All entries in the table below, the elastic constant C12, lattice parameter c, Debye temperature and Poisson's ratio of 8 crystals of space group I-42d that contain selenium, are results of calculations with MACE-MPA-0 performed in MACE 0.3.16.

```
crystal  C12 (GPa)    c (Å)  elastic Debye temperature (K)  Poisson's ratio
NaGaSe2         22   9.6972                         163.87             0.37
Ga2GeSe         41  11.5566                         216.20             0.33
ZnCdSe2         41  11.8594                         207.83             0.33
Ga2SiSe         44  11.3808                         268.06             0.31
LiGaSe2         19  11.0530                         239.19             0.26
GeSe2            3   9.6911                         170.82             0.25
B2SeC          132   8.4650                         794.94             0.24
SiSe2            2   9.1913                         214.93             0.24
```

Of the crystals in the table, ZnCdSe2 has the largest lattice parameter c, at 11.8594 Å, and B2SeC the smallest, at 8.4650 Å. Crystals with a larger lattice parameter c mostly show a higher Poisson's ratio too, even if a few do not follow this pattern. The tendency breaks down for Ga2SiSe and NaGaSe2: Ga2SiSe has the larger lattice parameter c of the two (11.3808 Å against 9.6972 Å), yet its Poisson's ratio (0.31) is lower than that of NaGaSe2 (0.37). For the 4 crystals that contain gallium, the lattice parameter c averages 10.9219 Å. The other crystals in the table average 9.8017 Å. Although NaGaSe2 and GeSe2 share nearly the same lattice parameter c (9.6972 Å versus 9.6911 Å), they differ clearly in Poisson's ratio, at 0.37 and 0.25.